This table collects the shear modulus and bulk modulus of 18 crystals of space group Immm. The values come from PET-OMAD-S calculations carried out in UPET.

\begin{tabular}{lrr}
\hline
crystal & shear modulus (GPa) & bulk modulus (GPa) \\
\hline
Ba5Se4S & 21 & 39.4 \\
InTe & 21 & 47.5 \\
SnPb4S5 & 25 & 53.2 \\
Sn3SbAs2 & 26 & 60.7 \\
Y2InN3 & 92 & 161.4 \\
Ta2SiGe & 63 & 177.4 \\
YGa2N3 & 81 & 190.6 \\
NbPd2 & 82 & 202.6 \\
VPd2 & 89 & 212.0 \\
TaPd2 & 79 & 215.6 \\
Zr3CN2 & 145 & 231.9 \\
NbPt2 & 105 & 237.6 \\
W3GeO8 & 78 & 240.2 \\
Hf3C2N & 172 & 242.6 \\
ZrHf4N5 & 154 & 261.3 \\
MoB4 & 224 & 272.1 \\
Ti3CN2 & 185 & 273.7 \\
NbW2C3 & 148 & 330.9 \\
\hline
\end{tabular}

- The bulk modulus and the shear modulus broadly increase together across the table.
- An exception is W3GeO8. With a higher bulk modulus than Y2InN3 (240.2 GPa and 161.4 GPa), it has the lower shear modulus (78 GPa and 92 GPa).
- Crystals that contain carbon, 4 in number, show a mean bulk modulus of 269.8 GPa, while the others show 169.4 GPa.
- The highest bulk modulus in the table belongs to NbW2C3 (330.9 GPa), the lowest to Ba5Se4S (39.4 GPa).